Here are the volume per atom and density I calculated for 8 crystals of space group P6_122, using PBE as implemented in the unnamed plane-wave code. I included the mean atomic mass, though it comes from the formula alone and not from the calculations.

| crystal | volume per atom (Å³) | mean atomic mass (u) | density (g/cm³) |
|---|---|---|---|
| Sn | 36.0 | 118.7 | 5.5 |
| P | 24.4 | 31.0 | 2.1 |
| Ge | 23.5 | 72.6 | 5.1 |
| Si | 23.5 | 28.1 | 2.0 |
| ZnO | 19.0 | 40.7 | 3.6 |
| Pd | 18.8 | 106.4 | 9.4 |
| BP | 18.0 | 20.9 | 1.9 |
| C | 6.2 | 12.0 | 3.2 |

The density ranges from 1.9 g/cm³ for BP up to 9.4 g/cm³ for Pd. The mean atomic mass follows the density fairly well, in the sense that crystals whose density is higher mostly have a higher mean atomic mass too. Not every pair fits, though. C has a density of 3.2 g/cm³ and Si one of 2.0 g/cm³, so C is the one with the higher density, and still its mean atomic mass of 12.0 u is lower than the 28.1 u of Si. Although the atoms of Si are heavier than those of C, Si is less dense. The reason is the volume per atom: 23.5 Å³ for Si against 6.2 Å³ for C. Density is mean atomic mass over volume per atom, so the extra room more than makes up for the heavier atoms.